Crystals of space group R3m: band gap, maximum zone-centre phonon frequency without LO shift and minimum optical phonon frequency

The table below lists band gap, maximum zone-centre phonon frequency without LO shift and minimum optical phonon frequency for 14 crystals of space group R3m, all calculated at the PBE level with the unnamed code.

```
crystal      band gap (eV)  max. phonon at Γ, no LO shift (cm⁻¹)  min. optical phonon at Γ (cm⁻¹)
Zn3Cd2Te2S3          0.000                                   303                            25.28
HgZnTe2              0.000                                   162                            28.10
K4ZnSbAs             0.766                                   295                            29.81
In4SbAsP2            0.000                                   297                            30.78
Al3InSb4             0.571                                   312                            32.86
GaIn4P5              0.372                                   345                            39.78
InAlSb2              0.187                                   297                            39.95
Al2In3P5             1.179                                   439                            42.32
Si2Ge5C3             0.000                                   736                            50.21
In2PN                0.000                                   467                            61.43
Al2SbP               0.364                                   404                            74.90
GeTe                 0.561                                   137                            91.11
ZnAlInO4             1.763                                   652                            92.24
HfTi3CN3             0.000                                   658                           122.63
```

No clear connection between band gap and minimum optical phonon frequency appears in these results. With almost equal band gaps, 0.571 eV for Al3InSb4 and 0.561 eV for GeTe, the two still differ in minimum optical phonon frequency: 32.86 cm⁻¹ against 91.11 cm⁻¹. Of the crystals listed, 5 contain aluminium. Their mean band gap is 0.813 eV, while the remaining ones average 0.189 eV.

Calculations with PBE tend to give band gaps below the measured ones.